# The elastic constant C44, density, elastic constant C12 and transverse speed of sound of crystals that contain aluminium

The unnamed code was used with HSE06 to calculate the elastic constant C44, density, elastic constant C12 and transverse speed of sound of 9 crystals that contain aluminium. The table gives the results.

| crystal | structure | C44 (GPa) | density (g/cm³) | C12 (GPa) | transverse speed of sound (km/s) |
|---|---|---|---|---|---|
| TiAl5Cu | P4/mmm | 51.50 | 3.70 | 40.70 | 3.5 |
| Ti3AlC | Pm-3m | 104.23 | 4.26 | 75.59 | 5.3 |
| NbAl10W | P312 | 103.91 | 4.85 | 63.79 | 4.5 |
| AlB2SbAs2 | P3m1 | 63.87 | 4.89 | 43.87 | 3.9 |
| Al10WMo | P312 | 118.38 | 5.02 | 66.60 | 4.7 |
| Al4Ni3Ru | P4/mmm | 126.07 | 6.59 | 128.95 | 3.8 |
| AlGaAu2O4 | R-3m | 33.71 | 9.95 | 102.55 | 2.7 |
| AlCu2W | P4/mmm | 154.40 | 10.63 | 119.53 | 2.9 |
| Al2W3Mo3 | R32 | 166.23 | 12.30 | 157.45 | 3.5 |

In elastic constant C12, Al2W3Mo3 leads the table with 157.45 GPa. TiAl5Cu comes last with 40.70 GPa. The density tends to follow the elastic constant C12. It is mostly higher where the elastic constant C12 is higher. Ti3AlC is an exception. Its elastic constant C12 is higher than that of AlB2SbAs2, 75.59 GPa against 43.87 GPa. Yet its density is lower, 4.26 g/cm³ against 4.89 g/cm³.